Here we have 13 crystals that contain potassium, and for each one the table lists the transverse speed of sound, bulk modulus and Poisson's ratio, all calculated with PET-OMat-S in UPET.

```json
[
  {"crystal": "KSbSO2 (P4mm)", "transverse speed of sound (km/s)": 2.84, "bulk modulus (GPa)": 54.7, "Poisson's ratio": 0.263},
  {"crystal": "KMgF3 (cubic perovskite)", "transverse speed of sound (km/s)": 3.77, "bulk modulus (GPa)": 67.0, "Poisson's ratio": 0.237},
  {"crystal": "KHf2FeO6 (Pmmm)", "transverse speed of sound (km/s)": 2.98, "bulk modulus (GPa)": 141.6, "Poisson's ratio": 0.326},
  {"crystal": "K2NbBiO6 (P4/mmm)", "transverse speed of sound (km/s)": 3.96, "bulk modulus (GPa)": 110.2, "Poisson's ratio": 0.191},
  {"crystal": "K2Pb3Bi (R-3m)", "transverse speed of sound (km/s)": 1.10, "bulk modulus (GPa)": 26.1, "Poisson's ratio": 0.356},
  {"crystal": "K3ZnHg2Sb3 (R32)", "transverse speed of sound (km/s)": 1.59, "bulk modulus (GPa)": 21.1, "Poisson's ratio": 0.251},
  {"crystal": "KNa2N9 (C2/m)", "transverse speed of sound (km/s)": 2.21, "bulk modulus (GPa)": 21.6, "Poisson's ratio": 0.327},
  {"crystal": "K4NaAgCl6 (Cmmm)", "transverse speed of sound (km/s)": 1.98, "bulk modulus (GPa)": 17.7, "Poisson's ratio": 0.278},
  {"crystal": "K2ReBr6 (Fm-3m)", "transverse speed of sound (km/s)": 1.07, "bulk modulus (GPa)": 11.3, "Poisson's ratio": 0.320},
  {"crystal": "KOs2S6 (Fd-3m)", "transverse speed of sound (km/s)": 2.43, "bulk modulus (GPa)": 53.4, "Poisson's ratio": 0.283},
  {"crystal": "RbKLiInCl6 (F-43m)", "transverse speed of sound (km/s)": 1.95, "bulk modulus (GPa)": 21.8, "Poisson's ratio": 0.288},
  {"crystal": "KVSe2 (R3m)", "transverse speed of sound (km/s)": 1.85, "bulk modulus (GPa)": 42.3, "Poisson's ratio": 0.344},
  {"crystal": "CsK3Ag2Bi2 (Pm)", "transverse speed of sound (km/s)": 1.10, "bulk modulus (GPa)": 13.7, "Poisson's ratio": 0.321}
]
```

Nothing in the table has a bulk modulus above that of KHf2FeO6, 141.6 GPa, or below that of K2ReBr6, 11.3 GPa. Broadly, crystals with a higher bulk modulus also have a higher transverse speed of sound, though not every pair follows this. Take K2Pb3Bi and K4NaAgCl6, though. The bulk modulus of K2Pb3Bi is higher, 26.1 GPa to 17.7 GPa, but its transverse speed of sound, at 1.10 km/s, is lower than the 1.98 km/s of K4NaAgCl6. On average, the 3 crystals that contain oxygen come to a bulk modulus of 102.2 GPa, while the remaining crystals average 29.6 GPa.